For 11 point defects in crystals that contain nitrogen I calculated the change in volume per atom and distance to the site's neighbours with PET-OMat-S+D3(BJ), using UPET, and collected the results below.

| crystal | crystal structure | defect | change in volume (%) | mean distance to neighbours (Å) |
|---|---|---|---|---|
| Li2MnN2 | P-3m1 | 4.17% C | 0.45 | 1.99 |
| Sc2AlN3 | C2/m | 8.33% O | 1.22 | 2.30 |
| Y2ScIn3N6 | C2 | 5.56% C | 0.57 | 2.36 |
| MgGa2GeN4 | Pmm2 | In-doped, +2% biaxial strain in the (001) plane, cell of 32 atoms | 2.07 | 2.13 |
| MgGeN2 | Pna2_1 | In-doped, cell of 32 atoms | 3.00 | 2.12 |
| Si5GeN8 | R-3m | S-doped, cell of 28 atoms | 4.35 | 2.14 |
| Sc4Al3N7 | Immm | 7.14% C | 1.06 | 2.11 |
| Si3Ge3N8 | R3 | Hf-doped, cell of 28 atoms | 3.93 | 2.04 |
| NaNO3 | R32 | P-doped, cell of 45 atoms | 1.37 | 1.49 |
| YScInN3 | P3m1 | Sr-doped, cell of 24 atoms | 1.70 | 2.48 |
| GaAlN2 | C222 | Hg-doped, −1.5% biaxial strain in the (110) plane, cell of 32 atoms | 2.27 | 2.21 |

I don't see any clear relation between distance to the site's neighbours and change in volume per atom in this table.